Computed elastic constant C13, density and elastic constant C11 for a set of crystals of four elements

We calculated the elastic constant C13, density and elastic constant C11 of 16 crystals of four elements at the MACE-MPA-0+D3(BJ) level with MACE 0.3.16. The values are listed in the table below.

\begin{tabular}{lrrrr}
\hline
crystal & structure & C13 (GPa) & density (g/cm³) & C11 (GPa) \\
\hline
Sc2Al2InN5 & I4/mmm & 126.58 & 5.166 & 424 \\
Ba2CaTi3O9 & P-3m1 & 103.71 & 5.364 & 337 \\
CuBiAsCl & R3m & 7.37 & 5.937 & 40 \\
Al3In2As3P2 & R3m & 45.33 & 4.186 & 131 \\
TiPbTeO2 & P4/mmm & -8.22 & 7.630 & 191 \\
CuSbPI & P3m1 & 9.89 & 6.132 & 45 \\
LiAlCd2Te4 & I-42m & 30.73 & 5.004 & 42 \\
BaHfSb2O8 & P-3m1 & 31.12 & 5.302 & 117 \\
AlAgPt3O8 & R3m & 101.90 & 9.156 & 237 \\
Lu2GaInSe6 & P-6m2 & 47.52 & 6.371 & 79 \\
NaTaSO2 & P4/mmm & 45.26 & 5.753 & 383 \\
Sc2CdSnO6 & P-6m2 & 91.04 & 5.197 & 216 \\
ScTaSi2O8 & I-4m2 & 137.30 & 5.362 & 386 \\
Ba2YTaO6 & P4/mmm & 70.70 & 6.921 & 244 \\
GaTlCu2S4 & I-4 & 64.25 & 5.471 & 89 \\
Al2Ga2InSb5 & R3m & 31.22 & 5.094 & 91 \\
\hline
\end{tabular}

Across the table, the density is highest for AlAgPt3O8 (9.156 g/cm³) and lowest for Al3In2As3P2 (4.186 g/cm³). We find no consistent trend linking the elastic constant C13 to the density among the entries listed. Although the density is nearly identical for BaHfSb2O8 (5.302 g/cm³) and ScTaSi2O8 (5.362 g/cm³), their elastic constants C13 differ markedly, at 31.12 GPa and 137.30 GPa.